**Data set: mean nearest-neighbour distance and formation energy of crystals of four elements**

We calculate the mean nearest-neighbour distance and formation energy of 13 crystals of four elements with PBE, running Quantum ESPRESSO 7.5, and collect the results in this table. The mean atomic mass column needs only the formula of each crystal, not a calculation.

```
crystal     structure  mean atomic mass (u)  mean nearest-neighbour distance (Å)  formation energy (eV/atom)
SrHfSb2Te2       P4mm                   127                                3.086                      -0.746
Cs2ZrAsP         Immm                    93                                2.982                      -0.276
InSbAsP          Pmm2                    86                                2.673                       0.013
Cd6TeSeS4        C222                    84                                2.613                      -0.589
LaPb2PS6         C2/m                    78                                2.459                      -0.580
Ti4Al2CN        P-3m1                    34                                2.284                      -0.967
Y2Sc2InN5      I4/mmm                    45                                2.280                      -1.335
Cs2NiAuF6       Fm-3m                    64                                2.249                      -1.886
BaSrZr2O6       I-42m                    50                                2.237                      -3.284
Ba2LaTi3O8     P4/mmm                    49                                2.149                      -3.035
In2SiGeO7        Imma                    40                                1.910                      -1.852
ScGaCu2O4       P-3m1                    38                                1.907                      -1.814
B3SbAsN          P3m1                    41                                1.885                       0.516
```

SrHfSb2Te2 has the largest mean nearest-neighbour distance in the table, at 3.086 Å, and B3SbAsN has the smallest, at 1.885 Å. Crystals with a higher mean atomic mass mostly have a larger mean nearest-neighbour distance as well. The tendency does not hold for Ba2LaTi3O8 and Ti4Al2CN. Although Ba2LaTi3O8 has a higher mean atomic mass (49 u, against 34 u for Ti4Al2CN), its mean nearest-neighbour distance of 2.149 Å is smaller than the 2.284 Å of Ti4Al2CN.